For 7 crystals that contain fluorine, mean nearest-neighbour distance, band gap and maximum zone-centre phonon frequency without LO shift were calculated with PBE in Quantum ESPRESSO 7.5. The table sums up what came out.

| crystal | structure | mean nearest-neighbour distance (Å) | band gap (eV) | max. phonon at Γ, no LO shift (cm⁻¹) |
|---|---|---|---|---|
| Ba2NF | P-3m1 | 2.7981 | 1.58 | 410 |
| SrClF | P4/nmm | 2.7203 | 5.95 | 296 |
| HgHF | half-Heusler | 2.3906 | 0.72 | 211 |
| Na2LiF3 | P-3m1 | 2.2346 | 6.56 | 475 |
| CdPtF6 | R-3 | 2.0038 | 2.05 | 576 |
| BeF2 | fluorite | 1.9792 | 6.14 | 460 |
| NaBF4 | Cmcm | 1.5726 | 7.76 | 1057 |

- The maximum zone-centre phonon frequency without LO shift is highest for NaBF4, at 1057 cm⁻¹, and lowest for HgHF, at 211 cm⁻¹.
- In most cases a higher maximum zone-centre phonon frequency without LO shift goes along with a smaller mean nearest-neighbour distance.
- Compare Ba2NF with HgHF: Ba2NF has the higher maximum zone-centre phonon frequency without LO shift, 410 cm⁻¹ against 211 cm⁻¹, and still its mean nearest-neighbour distance is larger, 2.7981 Å against 2.3906 Å.

Expect the PBE band gaps to sit somewhat below measured values, as they usually do.